### Calculated distance to the site's neighbours and substitution energy for tellurium-doped crystals that contain phosphorus

This table holds calculated values of the distance to the site's neighbours and substitution energy for 11 tellurium-doped crystals that contain phosphorus. The calculations were done in VASP at the PBEsol level.

| crystal | crystal structure | defect | mean distance to neighbours (Å) | substitution energy (eV) |
|---|---|---|---|---|
| InB2AsP2 | I-4m2 | Te-doped, cell of 30 atoms | 2.403 | 1.83 |
| GaP | zinc blende | Te-doped, cell of 32 atoms | 2.651 | 1.53 |
| Al4SbAs2P | Pm | Te-doped, cell of 32 atoms | 2.705 | 0.28 |
| In4SbAsP2 | P-42m | Te-doped, cell of 32 atoms | 2.864 | 0.03 |
| LaRu2P2 | I4/mmm | Te-doped, cell of 25 atoms | 2.593 | 1.75 |
| Ga3SbAsP | P3m1 | Te-doped, cell of 24 atoms | 2.691 | 0.19 |
| Na9Sb2P | Immm | Te-doped, cell of 24 atoms | 3.492 | -0.36 |
| Al3AsPN | P3m1 | Te-doped, cell of 24 atoms | 2.595 | 1.42 |
| Al2In4Sb5P | P3m1 | Te-doped, cell of 36 atoms | 2.854 | 0.02 |
| In3AsP2 | I-4m2 | Te-doped, cell of 30 atoms | 2.860 | 0.66 |
| Al4PN3 | P3m1 | Te-doped, cell of 32 atoms | 2.616 | 1.84 |

For the substitution energy, the two extremes are Te-doped Al4PN3, at 1.84 eV, and Te-doped Na9Sb2P, at -0.36 eV. There is a general tendency for the distance to the site's neighbours to be smaller in crystals whose substitution energy is higher. Not every pair follows this. Although Te-doped In3AsP2 has a higher substitution energy than Te-doped Ga3SbAsP (0.66 eV against 0.19 eV), its distance to the site's neighbours is larger (2.860 Å against 2.691 Å). The 5 crystals that contain antimony have a mean substitution energy of 0.03 eV, while the others have a mean of 1.51 eV.

The defects are neutral, and their energies refer to atoms exchanged with the pure elements.